## Films with (010) faces: electron affinity, ionisation energy, surface energy and band gap from calculation

Using Quantum ESPRESSO at the PBEsol level, the electron affinity, ionisation energy, surface energy and band gap were worked out for 14 films with (010) faces, as the table shows.

```
crystal,crystal structure,film,electron affinity (eV),ionisation energy (eV),surface energy (J/m²),band gap (eV)
Ga4InP5(010),Cm,5.8 Å,4.99,5.357,0.9,0.371
Al2BAs3(010),Imm2,22.8 Å,4.11,4.618,1.0,0.504
Al2In2As3P(010),Cm,10.3 Å,4.36,5.174,0.7,0.813
As2Te2S(010),Cm,3.9 Å,4.16,5.370,0.1,1.213
AlGaInN3(010),Cm,14.7 Å,4.06,5.298,1.7,1.234
GaAuO3(010),Cc,18.8 Å,4.98,6.316,0.6,1.339
GaAlP2(010),Pmc2_1,13.3 Å,3.91,5.434,0.9,1.523
Ga4InAs2P3(010),Cm,4.0 Å,3.73,5.385,0.6,1.655
CaC2(010),C2/c,6.1 Å,3.23,4.889,1.0,1.657
TlBiCl4(010),Cmmm,5.1 Å,4.25,6.584,0.0,2.330
Zn2SeS(010),Cm,7.8 Å,3.59,5.949,0.4,2.355
GaHO2(010),Pnma,4.5 Å,5.69,8.427,1.2,2.736
KIO3(010),P2_1/m,6.4 Å,2.62,6.641,0.2,4.022
RbK5Cl6(010),C2/m,6.7 Å,1.55,5.680,0.3,4.134
```

Crystals with a larger band gap mostly had a higher ionisation energy as well. One exception was CaC2(010) compared with As2Te2S(010). Its band gap was larger, at 1.657 eV versus 1.213 eV, but its ionisation energy, at 4.889 eV, was lower than the 5.370 eV of As2Te2S(010). Among these crystals, GaHO2(010) had the highest ionisation energy, at 8.427 eV, and Al2BAs3(010) the lowest, at 4.618 eV.